**Elastic constant C11 and elastic constant C44 of crystals that contain niobium**

This page collects the calculated elastic constant C11 and elastic constant C44 of 9 crystals that contain niobium, obtained with MACE-MPA-0 in MACE 0.3.16.

```
crystal            C11 (GPa)  C44 (GPa)
ZrNbWN3 (I4mm)         513.6         67
TaNbC2 (P-3m1)         490.4        145
TiNb2N3 (P-3m1)        470.3        173
NbCr2WN2 (P4mm)        439.7         77
NbMo2 (CdI2 type)      399.2        129
TiTaNbRu9 (P4mm)       334.4        118
ZrNb2H4 (I4_1/a)       266.0         65
NaNbO3 (R-3)           169.3         23
LiNbAgBiO6 (R3)        166.7         52
```

Where the elastic constant C44 is higher, the elastic constant C11 is usually higher too. NbMo2 and ZrNbWN3 are an exception. With 129 GPa against 67 GPa, NbMo2 has the higher elastic constant C44, yet its elastic constant C11 of 399.2 GPa is lower than the 513.6 GPa of ZrNbWN3. Of all entries, TiNb2N3 has the highest elastic constant C44 (173 GPa) and NaNbO3 the lowest elastic constant C44 (23 GPa). Calculations of this kind do not show whether all of these crystals can be made, and some exist only on paper.